The values in the following table are the density and volume per atom of 9 crystals that contain germanium. I obtained them from PET-OMAD-S calculations carried out in UPET. I did not calculate the mean atomic mass: it follows from the formula alone.

```
crystal,structure,density (g/cm³),mean atomic mass (u),volume per atom (Å³)
GePb4C5,R3m,9.37,96.1,17.04
GePb3C2,P3m1,8.97,119.7,22.16
La2CdPtGe2,P-6m2,8.61,121.8,23.49
AlCu6Ge,Pmm2,8.27,60.1,12.07
Ge2SnPb2C,I-4m2,7.39,115.1,25.84
GeSnO4,Cmmm,6.56,42.6,10.77
Ge3Sn2Se5,C2/m,6.04,85.0,23.36
MgGeO3,R-3,4.92,29.0,9.79
NbSi7Ge4C4,P3m1,4.46,39.3,14.61
```

Where one crystal has a higher density than another, its mean atomic mass is usually higher too. GePb4C5 has a higher density than La2CdPtGe2 (9.37 g/cm³ against 8.61 g/cm³), yet its mean atomic mass is lower: 96.1 u against 121.8 u. I attribute the lower density of La2CdPtGe2 entirely to volume. Its atoms take up 23.49 Å³ each, while those of GePb4C5 take up 17.04 Å³, so La2CdPtGe2 is less dense despite its heavier atoms. The highest density in the table belongs to GePb4C5 (9.37 g/cm³), the lowest to NbSi7Ge4C4 (4.46 g/cm³).